Each of the 8 crystals that contain copper in this table has its minimum optical phonon frequency and Poisson's ratio from a WC calculation run in SIESTA 5.4.2.

```
crystal     structure  min. optical phonon at Γ (cm⁻¹)  Poisson's ratio
GaInCu2O4       P-3m1                             37.9            0.378
CuSn4            Ccce                             40.0            0.361
AlInCu2O4       P-3m1                             40.3            0.374
GaCuSe2         I-42d                             48.7            0.331
TiCuO2           R-3m                            116.7            0.370
CuAg3      Cu3Au type                            122.9            0.359
Ti3Cu           Pm-3n                            124.0            0.310
CoCu             R-3m                            131.1            0.322
```

Crystals with a higher minimum optical phonon frequency tend to have a lower Poisson's ratio. One pair that goes against it is AlInCu2O4 and CuSn4. Although AlInCu2O4 has the higher minimum optical phonon frequency, 40.3 cm⁻¹ compared with 40.0 cm⁻¹, its Poisson's ratio of 0.374 is higher than the 0.361 of CuSn4.